# Computed volume per atom and density of crystals that contain fluorine

The table below lists the volume per atom and density of 7 crystals that contain fluorine. All values were calculated with PET-OMat-S+D3(BJ) in UPET.

| crystal | volume per atom (Å³) | density (g/cm³) |
|---|---|---|
| CsF (rock salt) | 27.7 | 4.559 |
| CaBiS2F (P4/nmm) | 21.2 | 5.208 |
| IF3 (Cmc2_1) | 18.3 | 4.167 |
| Na4AlGaNi2F14 (C2/m) | 12.3 | 3.520 |
| NaLiMg2F6 (Amm2) | 10.6 | 3.025 |
| H3CF (P2_1/c) | 9.2 | 1.229 |
| LiF (rock salt) | 7.9 | 2.712 |

- CaBiS2F had the highest density of all the crystals, 5.208 g/cm³, whereas the density of H3CF was the lowest, 1.229 g/cm³.
- Crystals with a higher density tended to have a larger volume per atom as well.
- This did not hold for CaBiS2F and CsF. The density of CaBiS2F was higher, 5.208 g/cm³ against 4.559 g/cm³, yet its volume per atom was smaller, 21.2 Å³ against 27.7 Å³.
- To obtain the density, the mean atomic mass (in u) was divided by the volume per atom (in Å³), and the quotient was multiplied by 1.6605 to express it in g/cm³.